On the Poisson's ratio and estimated Vickers hardness of crystals of two elements

For 9 crystals of two elements, Poisson's ratio and estimated Vickers hardness were calculated with MACE-MPA-0 in MACE and are tabulated below.

| crystal | structure | Poisson's ratio | estimated Vickers hardness (GPa) |
|---|---|---|---|
| GeC | wurtzite | 0.24 | 16.46 |
| GaN | wurtzite | 0.23 | 15.41 |
| Si3C | R-3m | 0.33 | 5.18 |
| AlP | Pa-3 | 0.29 | 6.18 |
| GeSn7 | Cm | 0.32 | 2.39 |
| Ge7Sn5 | C2 | 0.32 | 2.44 |
| Si11Ge | Pmm2 | 0.26 | 7.27 |
| Sn3N4 | Fd-3m | 0.29 | 11.88 |
| SiSn | wurtzite | 0.32 | 4.04 |

With 0.33, Si3C tops the table in Poisson's ratio. At the bottom is GaN, with 0.23. A higher Poisson's ratio mostly goes with a lower estimated Vickers hardness. Compared with GeSn7, Si3C has a higher Poisson's ratio (0.33, 0.32) and still a higher estimated Vickers hardness (5.18 GPa, 2.39 GPa). For the 4 entries that contain tin, the mean Poisson's ratio comes to 0.31, compared with 0.27 for the rest.